For 9 crystals that contain nickel, the mean nearest-neighbour distance, degree of spin polarisation near the Fermi level and Fermi velocity were calculated with PBE, using CP2K 2026.2, and are collected in the following table. The mean atomic mass is listed for reference. It follows from the formula and is not a result of the calculations.

```
crystal     structure  mean nearest-neighbour distance (Å)  mean atomic mass (u)  degree of spin polarisation (%)  mean Fermi velocity (×10⁵ m/s)
LiNiO2           R-3m                               2.0138                  24.4                            100.0                             1.6
NiO       zinc blende                               1.9431                  37.3                             85.8                             2.2
MnNi           P4/mmm                               2.5283                  56.8                             53.2                             3.6
FeNi3      Cu3Au type                               2.5173                  58.0                             58.1                             3.2
Co2NiGe       Heusler                               2.4657                  62.3                             56.6                             2.6
Fe2NiPt        I4/mmm                               2.6240                  91.4                             50.4                             4.5
CoNi2Pt          C2/m                               2.5399                  92.8                             72.5                             2.6
NiCuAgPt         Pmmm                               2.6338                 106.3                             24.5                             3.8
NiPt            P-3m1                               2.5563                 126.9                             75.7                             2.3
```

The highest degree of spin polarisation near the Fermi level in the table is found for LiNiO2 (100.0 %), and the lowest for NiCuAgPt (24.5 %). A tendency can be seen for the Fermi velocity to be lower where the degree of spin polarisation near the Fermi level is higher. An exception is seen with FeNi3 and Co2NiGe: FeNi3 has the higher degree of spin polarisation near the Fermi level (58.1 % against 56.6 %), yet its Fermi velocity (3.2 ×10⁵ m/s) is higher than that of Co2NiGe (2.6 ×10⁵ m/s).